The table lists the Young's modulus and elastic constant C12 of 11 crystals that contain indium. All values were calculated with PBE in VASP.

| crystal | structure | Young's modulus (GPa) | C12 (GPa) |
|---|---|---|---|
| In3BrCl2 | P-6m2 | 11.50 | 14 |
| Mg3In | Cu3Au type | 48.60 | 28 |
| AlInCu2Se4 | P-3m1 | 35.98 | 28 |
| InCuTe2 | P3m1 | 42.51 | 33 |
| InAs | wurtzite | 62.09 | 35 |
| AlInCu | half-Heusler | 87.80 | 54 |
| LuInN2 | P4/mmm | 275.98 | 67 |
| InCuO2 | P6_3/mmc | 98.00 | 68 |
| YIn3N4 | Pm-3m | 237.35 | 101 |
| Y2GaInN4 | P-42m | 98.67 | 107 |
| AlIn3N4 | Pm-3m | 269.18 | 126 |

The Young's modulus ranges from 11.50 GPa for In3BrCl2 to 275.98 GPa for LuInN2. A higher elastic constant C12 usually goes with a higher Young's modulus here. This is a tendency, not a strict rule. Y2GaInN4 has a higher elastic constant C12 than LuInN2, at 107 GPa against 67 GPa. Yet its Young's modulus is lower, at 98.67 GPa against 275.98 GPa. The elastic constant C12 hardly separates LuInN2 (67 GPa) from InCuO2 (68 GPa). The Young's modulus does, with 275.98 GPa against 98.00 GPa. Split the table into the 4 crystals that contain nitrogen and the rest. The mean Young's modulus is 220.30 GPa for the first group and 55.21 GPa for the second.